## Bismuth-doped crystals and their density of states near the Fermi level, substitution energy, change in volume per atom and distance to the site's neighbours

The table below lists the density of states near the Fermi level, substitution energy, change in volume per atom and distance to the site's neighbours of 12 bismuth-doped crystals, as calculated with LDA in CP2K.

| crystal | crystal structure | defect | DOS within 0.4 eV of the Fermi level (states/eV per atom) | substitution energy (eV) | change in volume (%) | mean distance to neighbours (Å) |
|---|---|---|---|---|---|---|
| ZrMo3Te8 | Pm | Bi-doped, cell of 24 atoms | 0.485 | 0.6 | 0.48 | 2.90 |
| TiMoTe2Se2 | P3m1 | Bi-doped, cell of 24 atoms | 0.476 | 2.2 | 1.56 | 2.86 |
| GeSb2Te4 | R-3m | Bi-doped, cell of 28 atoms | 0.420 | 0.0 | 0.74 | 3.12 |
| TiSnSe4 | P2/m | Bi-doped, cell of 24 atoms | 0.344 | 0.4 | 1.35 | 2.84 |
| TiMo3Te5Se3 | P3m1 | Bi-doped, cell of 36 atoms | 0.326 | 1.8 | 1.32 | 2.85 |
| Sn2TeSeS2 | P3m1 | Bi-doped, −2% biaxial strain in the (0001) plane, cell of 24 atoms | 0.276 | 0.0 | 2.79 | 2.93 |
| SiSn | P3m1 | Bi-doped, cell of 24 atoms | 0.193 | 0.6 | 0.92 | 2.82 |
| Si5C3 | Pm | Bi-doped, cell of 32 atoms | 0.174 | 3.9 | 2.36 | 2.22 |
| Ge2Sn3 | R-3m | Bi-doped, cell of 30 atoms | 0.173 | 0.2 | 2.31 | 2.85 |
| SiGe2Pb | R3m | Bi-doped, cell of 28 atoms | 0.158 | 0.4 | 0.97 | 2.69 |
| SiSn2C | P-4m2 | Bi-doped, cell of 32 atoms | 0.130 | 1.3 | 1.32 | 2.51 |
| Si4GeSn3 | P-43m | Bi-doped, cell of 32 atoms | 0.129 | 1.2 | 2.39 | 2.70 |

The density of states near the Fermi level ranges from 0.129 states/eV per atom for Bi-doped Si4GeSn3 to 0.485 states/eV per atom for Bi-doped ZrMo3Te8. A tendency can be seen in the table: a larger distance to the site's neighbours mostly comes with a higher density of states near the Fermi level.

Compare Bi-doped Si4GeSn3 with Bi-doped Si5C3. The distance to the site's neighbours is larger for Bi-doped Si4GeSn3 (2.70 Å, against 2.22 Å), while the density of states near the Fermi level of Bi-doped Si4GeSn3 is lower (0.129 states/eV per atom, against 0.174 states/eV per atom). Bi-doped TiSnSe4 (distance to the site's neighbours 2.84 Å, density of states near the Fermi level 0.344 states/eV per atom) and Bi-doped Ge2Sn3 (distance to the site's neighbours 2.85 Å, density of states near the Fermi level 0.173 states/eV per atom) agree closely in the first property and differ clearly in the second. Only neutral defects are treated, and the exchange of atoms is taken with respect to the pure elements.